Calculated minimum direct gaps of crystals that contain cadmium

The table lists minimum direct gaps for 15 crystals that contain cadmium, calculated with HSE06@PBE in GPAW. All crystal structures had been relaxed with LDA before these calculations. The mean atomic mass follows directly from each formula and is not an output of the calculations.

```
crystal,mean atomic mass (u),minimum direct gap (eV)
Cd2HgF6 (Immm),60,4.08
Ga2Cd3SiO8 (Cm),45,2.31
ZnCdF4 (Cmmm),42,5.37
CdF2 (fluorite),50,5.76
Zn2CdS3 (P3m1),57,2.66
Cd3PbSe4 (Cm),108,2.26
Zn5Cd3O8 (Amm2),50,1.71
ZnCdSe2 (R3m),84,1.70
CdTe (zinc blende),120,1.56
CdHg5Te6 (C2),157,0.90
Zn2CdHg2Te5 (Cm),128,1.17
MgZn2CdO4 (Pm),41,2.40
Cs2Cd3SN2 (P6/mmm),83,0.88
Mg6ZnCdO8 (Cmmm),28,3.84
Cd5HgTe6 (P3m1),127,1.18
```

No crystal in the table exceeds CdF2 in minimum direct gap (5.76 eV), and none falls below Cs2Cd3SN2 (0.88 eV). A larger minimum direct gap generally goes with a lower mean atomic mass here, though not in every case. An exception: Cd2HgF6 has a larger minimum direct gap than Ga2Cd3SiO8 (4.08 eV against 2.31 eV), yet its mean atomic mass is higher (60 u against 45 u).